We calculated the effective hole mass and formation energy of 8 crystals of space group P4/mmm. The method was PBE, and the program was GPAW 26.7.0. The results are in the table.

| crystal | hole mass (mₑ) | formation energy (eV/atom) |
|---|---|---|
| RbTlSn2I6 | 0.045 | -0.7994 |
| Cs2Sn2IBrCl4 | 0.086 | -1.3913 |
| CsLiPb2Cl6 | 0.234 | -1.3377 |
| HfTiPb2O6 | 0.464 | -2.3495 |
| InHF2 | 0.602 | -1.5540 |
| KScTi2O6 | 1.172 | -2.7637 |
| Ba2ZrTiO6 | 1.285 | -3.1648 |
| Ba2ScTaO6 | 1.627 | -3.1110 |

The formation energy ranged from -3.1648 eV/atom for Ba2ZrTiO6 to -0.7994 eV/atom for RbTlSn2I6. Formation energy and effective hole mass tended to move in opposite directions. A higher formation energy usually came with a smaller effective hole mass. Compare CsLiPb2Cl6 with Cs2Sn2IBrCl4. The formation energy of CsLiPb2Cl6 was -1.3377 eV/atom, that of Cs2Sn2IBrCl4 was -1.3913 eV/atom. The effective hole mass came to 0.234 mₑ and 0.086 mₑ. So the effective hole mass of CsLiPb2Cl6 was larger, against the tendency. The 4 crystals that contain oxygen had a mean formation energy of -2.8472 eV/atom. The others averaged -1.2706 eV/atom.

A calculation of this kind says nothing on whether a crystal can be made. Some of these are known only on paper.